## Values of change in volume per atom and distance to the site's neighbours across point defects in crystals that contain carbon

The table lists the change in volume per atom and distance to the site's neighbours of 15 point defects in crystals that contain carbon, calculated with SevenNet-0 in SevenNet 0.13.0.

```
crystal	crystal structure	defect	change in volume (%)	mean distance to neighbours (Å)
Si4GeC3	P-43m	N-doped, cell of 32 atoms	-4.54	1.93
Zr2HfAlC4	Pmmm	25% Nb	-2.30	2.26
TiWSi3C5	P3m1	N-doped, cell of 40 atoms	-0.47	1.95
Nb2SnC	P6_3/mmc	Pb-doped, cell of 32 atoms	0.43	3.16
Hf2CN	P2/m	H-doped, cell of 24 atoms	0.60	2.38
Ti2Si3C5	P3m1	16.7% Nb	0.63	2.08
HfTaC2	R-3m	14.3% Sc	0.77	2.31
SiGe5Sn3C9	P31m	Bi-doped, cell of 36 atoms	0.83	2.21
TiNbC2	R-3m	7.14% B	0.89	2.28
Si7C	R3	As-doped, cell of 32 atoms	0.95	2.01
HfSiC2	P3m1	12.5% Ga	1.03	2.08
Hf3TiC4	R-3m	P-doped, cell of 32 atoms	2.03	2.42
CuBC4N4	P-43m	In-doped, cell of 40 atoms	2.87	2.12
Nb2C	CdI2 type	Si-doped, cell of 27 atoms	3.02	2.42
SnGeSiC	R3m	P-doped, cell of 28 atoms	3.81	2.25
```

P-doped SnGeSiC has the largest change in volume per atom in the table at 3.81 %, while N-doped Si4GeC3 has the smallest at −4.54 %. No consistent trend connects the change in volume per atom with the distance to the site's neighbours here.